**Computed distance to the site's neighbours and change in volume per atom for point defects in crystals that contain chlorine**

Using MACE-MPA-0+D3(BJ) as implemented in MACE 0.3.16, we computed the distance to the site's neighbours and change in volume per atom of 14 point defects in crystals that contain chlorine. The table below summarizes these values.

| crystal | crystal structure | defect | mean distance to neighbours (Å) | change in volume (%) |
|---|---|---|---|---|
| KCl | rock salt | 25% O | 3.096 | -4.04 |
| GaCuPCl | I2_12_12_1 | 12.5% Zn | 2.302 | 0.95 |
| KNbCl6 | P2_1 | Zr-doped, cell of 32 atoms | 2.477 | 1.67 |
| AlCl3 | C2/m | 12.5% Zn, −1.5% biaxial strain in the (001) plane | 2.432 | -1.14 |
| ZrNCl | R-3m | Br-doped, cell of 24 atoms | 3.040 | 0.87 |
| CsClO3 | P2_1/m | 12.5% Se | 1.724 | 0.88 |
| AgCl | rock salt | 25% S | 2.702 | -6.51 |
| Hg3S2Cl2 | I2_13 | 25% Se | 2.684 | -0.50 |
| PaCl5 | C2/c | 16.7% Hf | 2.564 | -1.73 |
| LiInAsCl | R3m | I-doped, cell of 28 atoms | 2.818 | 2.15 |
| Al2Se2BrCl | Pmm2 | Te-doped, −1.2% biaxial strain in the (001) plane, cell of 24 atoms | 2.582 | 2.66 |
| ZrCl4 | P2/c | Br-doped, cell of 30 atoms | 2.478 | 0.64 |
| CsCl | rock salt | Se-doped, cell of 32 atoms | 3.477 | 0.85 |
| Sn2AsPCl2 | Pm | 12.5% S | 2.552 | -0.65 |

Across these crystals, knowing the change in volume per atom says little about the distance to the site's neighbours. Of all the entries, Te-doped Al2Se2BrCl reaches the largest change in volume per atom, 2.66 %, whereas AgCl with 25% S shows the smallest, -6.51 %.